# Density, maximum zone-centre phonon frequency without LO shift and volume per atom for a set of crystals that contain boron

Here you find 9 crystals that contain boron with their density, maximum zone-centre phonon frequency without LO shift and volume per atom, all calculated with SevenNet-l3i5 using SevenNet.

| crystal | structure | density (g/cm³) | max. phonon at Γ, no LO shift (cm⁻¹) | volume per atom (Å³) |
|---|---|---|---|---|
| MnFeW4B4 | P4/m | 13.88 | 552 | 10.637 |
| MnFe2PtB2 | Cmm2 | 10.69 | 597 | 9.924 |
| Co2B | Fddd | 8.16 | 528 | 8.732 |
| CoNiB | Fmmm | 8.13 | 539 | 8.748 |
| ZnNiB | Pmn2_1 | 6.85 | 562 | 10.904 |
| InBN2 | P3m1 | 5.90 | 1098 | 10.812 |
| LaB6 | Pm-3m | 4.72 | 1254 | 10.251 |
| RbCd2BO3F2 | R32 | 3.48 | 1199 | 21.564 |
| KSiB12 | P4/mmm | 2.25 | 1290 | 10.385 |

- No crystal in the table has a maximum zone-centre phonon frequency without LO shift above that of KSiB12 (1290 cm⁻¹) or below that of Co2B (528 cm⁻¹).
- On the whole, maximum zone-centre phonon frequency without LO shift falls as density rises in this table, though not in every case.
- Among the exceptions I count MnFeW4B4 and Co2B. Here the crystal with the higher density, MnFeW4B4 (13.88 g/cm³ against 8.16 g/cm³), has the higher maximum zone-centre phonon frequency without LO shift (552 cm⁻¹ against 528 cm⁻¹).
- The same happens with MnFe2PtB2 and CoNiB. Although the density of MnFe2PtB2 is higher than that of CoNiB (10.69 g/cm³ and 8.13 g/cm³), the maximum zone-centre phonon frequency without LO shift of MnFe2PtB2 is higher: 597 cm⁻¹ compared with 539 cm⁻¹.